In the table, calculated values of the mean nearest-neighbour distance and density are given for 9 crystals that contain carbon. The calculations were performed with UPET 0.3.1 at the PET-OMAD-S level. The column for the mean atomic mass is given by the formula and does not depend on the calculations.

| crystal | structure | mean atomic mass (u) | mean nearest-neighbour distance (Å) | density (g/cm³) |
|---|---|---|---|---|
| MoSiC | I4mm | 45 | 2.2102 | 6.465 |
| Ge3Sn5C2 | I-4m2 | 84 | 2.4307 | 6.094 |
| TaSi5C6 | P3m1 | 33 | 1.9100 | 4.960 |
| ZrTa2C3 | P2_1/m | 82 | 2.2315 | 11.837 |
| ZrTi2C3 | P-3m1 | 37 | 2.1982 | 5.686 |
| Zr3HfNb2C3N3 | P31m | 60 | 2.2334 | 8.545 |
| Ga4C | P-43m | 58 | 2.0187 | 6.249 |
| Ta2Nb4C3 | P-3m1 | 86 | 2.1797 | 10.326 |
| ZrTaC2 | R-3m | 74 | 2.2512 | 10.497 |

Crystals with a higher density tend to have a higher mean atomic mass as well. A departure from this tendency is seen for Zr3HfNb2C3N3 and Ge3Sn5C2. Although the density of Zr3HfNb2C3N3 (8.545 g/cm³) is higher than that of Ge3Sn5C2 (6.094 g/cm³), its mean atomic mass is lower, at 60 u against 84 u. The lower density of Ge3Sn5C2 compared with Zr3HfNb2C3N3 is obtained despite its heavier atoms. The reason is the volume per atom, which is 22.76 Å³ for Ge3Sn5C2 and 11.60 Å³ for Zr3HfNb2C3N3. Density being mean atomic mass over volume per atom, the difference in volume decides the result. Averaged over the 4 crystals that contain tantalum, the density is 9.405 g/cm³. For the remaining crystals, the average is 6.608 g/cm³. Of all entries, ZrTa2C3 has the highest density and TaSi5C6 the lowest, with 11.837 g/cm³ and 4.960 g/cm³ respectively.